### Crystals that contain silicon: shear modulus, transverse speed of sound, longitudinal speed of sound and density

Each of the 12 crystals that contain silicon in this table has its shear modulus, transverse speed of sound, longitudinal speed of sound and density given, calculated with SevenNet-l3i5 in SevenNet 0.13.0.

\begin{tabular}{lrrrrr}
\hline
crystal & structure & shear modulus (GPa) & transverse speed of sound (km/s) & longitudinal speed of sound (km/s) & density (g/cm³) \\
\hline
TiSiN2O & P2\_1 & 43.03 & 3.945 & 7.8 & 2.765 \\
Si4SnC5 & I-4 & 123.04 & 5.404 & 9.2 & 4.213 \\
Si5Ge2SnC4 & Cm & 54.30 & 3.555 & 6.5 & 4.297 \\
Si3Ge7 & Imm2 & 35.14 & 2.841 & 5.3 & 4.354 \\
Ti3MoSi4 & Pm & 74.54 & 3.878 & 7.5 & 4.957 \\
SiGe2SnO8 & P2 & 112.13 & 4.340 & 7.8 & 5.954 \\
Zr10AlSi6Sn & P-31m & 43.83 & 2.709 & 5.5 & 5.974 \\
FeSi & P2\_13 & 68.84 & 3.297 & 6.6 & 6.325 \\
HfSi2SnO8 & P-1 & 119.08 & 4.260 & 7.5 & 6.562 \\
NbCoSi & half-Heusler & 33.88 & 2.270 & 5.9 & 6.574 \\
CdNi2Si & P6\_3/mmc & 49.07 & 2.534 & 4.8 & 7.645 \\
HfTaSi & Pnma & 58.91 & 2.206 & 4.4 & 12.104 \\
\hline
\end{tabular}

The density ranges from 2.765 g/cm³ for TiSiN2O up to 12.104 g/cm³ for HfTaSi. Crystals with a higher density mostly have a lower transverse speed of sound.

Compare HfSi2SnO8 and Si3Ge7. The density of HfSi2SnO8 is higher, 6.562 g/cm³ against 4.354 g/cm³, but its transverse speed of sound is higher: 4.260 km/s against 2.841 km/s. Another pair that does not fit is SiGe2SnO8 and Si5Ge2SnC4. With 5.954 g/cm³ against 4.297 g/cm³, SiGe2SnO8 has the higher density. Its transverse speed of sound, however, is higher: 4.340 km/s for SiGe2SnO8 against 3.555 km/s for Si5Ge2SnC4. Same density within a small margin, 6.562 g/cm³ for HfSi2SnO8 and 6.574 g/cm³ for NbCoSi, but a clear gap in transverse speed of sound: 4.260 km/s and 2.270 km/s.